Computed values for crystals that contain calcium: density, mean nearest-neighbour distance and formation energy

The following data cover 13 crystals that contain calcium. Their density, mean nearest-neighbour distance and formation energy were calculated with PET-MAD-S 1.6, using UPET. The mean atomic mass requires no calculation, being determined by the formula.

```
crystal      structure  density (g/cm³)  mean nearest-neighbour distance (Å)  formation energy (eV/atom)  mean atomic mass (u)
CaAl2C2           P2/m            2.682                                2.089                       0.083                  23.6
Ca2Si3C            R32            2.763                                2.283                      −0.164                  29.4
CaHgH3             R3c            5.761                                1.971                      −0.088                  48.7
CaZn5            F-43m            5.968                                2.763                      −0.143                  61.2
CaAg2S2          P-3m1            5.095                                2.677                      −1.058                  64.0
Ca2HfSe4        I4/mmm            4.912                                2.641                      −1.687                  82.1
CaAgSb            Pnma            5.970                                2.957                      −0.801                  89.9
CaIn3       Cu3Au type            6.247                                3.306                      −0.406                  96.1
CaLa4HgSe8         I-4            6.337                                2.948                      −1.994                 102.0
CaCuAuSn2         P2/c            7.822                                2.747                      −0.405                 107.6
Ca2Ge3Pb3        P-4m2            7.622                                3.230                      −0.203                 115.0
CaHfZnIr         F-43m           10.513                                2.901                      −0.377                 119.0
CaHfTe3           Pnma            6.440                                2.933                      −1.269                 120.3
```

There is a general tendency for a higher density to be accompanied by a higher mean atomic mass. The tendency does not hold for CaHgH3 and Ca2HfSe4. Here the crystal with the higher density, CaHgH3 (5.761 g/cm³ against 4.912 g/cm³), has the lower mean atomic mass (48.7 u against 82.1 u). The lower density of Ca2HfSe4 compared with CaHgH3, despite its heavier atoms, comes from its larger volume per atom, 27.7 Å³ as opposed to 14.0 Å³. Density is mean atomic mass over volume per atom. The values of density span the interval between CaAl2C2, with 2.682 g/cm³, and CaHfZnIr, with 10.513 g/cm³.